Crystals of three elements: minimum direct gap and formation energy

Calculations with GPAW at the PBEsol level have now been completed for 9 crystals of three elements, and the table gives their minimum direct gap and formation energy. As for the mean atomic mass, it is given by the formula rather than computed.

| crystal | minimum direct gap (eV) | formation energy (eV/atom) | mean atomic mass (u) |
|---|---|---|---|
| La5AlO9 (P3m1) | 2.81 | −3.175 | 57.7 |
| In2BP3 (I-4m2) | 0.28 | 0.040 | 55.6 |
| BaLiAs (P-6m2) | 0.49 | −0.944 | 73.1 |
| Zn2CdO3 (Cm) | 0.16 | −1.267 | 48.5 |
| Mg2P2O7 (C2/m) | 5.70 | −2.568 | 20.2 |
| Ge2SiN4 (spinel) | 1.65 | −0.376 | 32.8 |
| K4NaCl5 (I4/m) | 5.05 | −1.961 | 35.7 |
| Zn2PI (R3m) | 0.79 | −0.337 | 72.2 |
| CsAgCl2 (P-3m1) | 2.58 | −1.138 | 77.9 |

Crystals with a higher formation energy mostly have a smaller minimum direct gap, though not in every case. For Ge2SiN4 and Zn2CdO3, things go the other way: Ge2SiN4 leads in formation energy with −0.376 eV/atom against −1.267 eV/atom, but its minimum direct gap is larger, at 1.65 eV compared with 0.16 eV.